Calculations with optB88-vdW in Quantum ESPRESSO 7.5 gave the density of states near the Fermi level and work function of the 12 films with (001) faces shown below. The crystal structures were relaxed beforehand with PBEsol.

| crystal | film | DOS within 0.2 eV of the Fermi level (states/eV per atom) | work function (eV) |
|---|---|---|---|
| Pt2Mo(001) | 12 Å, Pt at the surface | 0.85 | 5.7 |
| Pd2Pt4Mo3(001) | 12 Å, Pd at the surface | 0.93 | 5.3 |
| Ni2Pt4Mo3(001) | 12 Å, Ni at the surface | 1.03 | 5.3 |
| Ta3Pt2Si3Ge(001) | 13 Å, Pt at the surface | 0.54 | 5.1 |
| Pt2SiGe(001) | 7 Å, Ge at the surface | 0.36 | 5.0 |
| Ag2Pt4Mo3(001) | 12 Å, Ag at the surface | 0.76 | 4.9 |
| AuSn4(001) | 10 Å, Sn at the surface | 0.46 | 4.6 |
| Pt4Si2GePb(001) | 7 Å, Pb at the surface | 0.40 | 4.5 |
| Ta3Si5Ge(001) | 13 Å, Si at the surface | 0.65 | 4.4 |
| Li2TiInO4(001) | 8 Å, In at the surface | 0.22 | 3.9 |
| Mg2Ag(001) | 10 Å, Mg at the surface | 0.33 | 3.5 |
| LiTiO2(001) | 8 Å, Ti at the surface | 0.24 | 2.7 |

Where the density of states near the Fermi level is higher, the work function is mostly larger too. Compare Ta3Si5Ge(001) and Pt2SiGe(001). The density of states near the Fermi level is higher for Ta3Si5Ge(001) (0.65 states/eV per atom) than for Pt2SiGe(001) (0.36 states/eV per atom), while the work function is smaller for Ta3Si5Ge(001) (4.4 eV) than for Pt2SiGe(001) (5.0 eV).

Likewise, the density of states near the Fermi level of Ag2Pt4Mo3(001) is higher than that of Ta3Pt2Si3Ge(001) (0.76 states/eV per atom against 0.54 states/eV per atom), but its work function, at 4.9 eV, is smaller than that of Ta3Pt2Si3Ge(001) (5.1 eV). Crystals that contain molybdenum, 4 in number, show a mean density of states near the Fermi level of 0.89 states/eV per atom, while the others show 0.40 states/eV per atom. No crystal in the table exceeds the density of states near the Fermi level of Ni2Pt4Mo3(001), which is 1.03 states/eV per atom. None falls below that of Li2TiInO4(001), which is 0.22 states/eV per atom.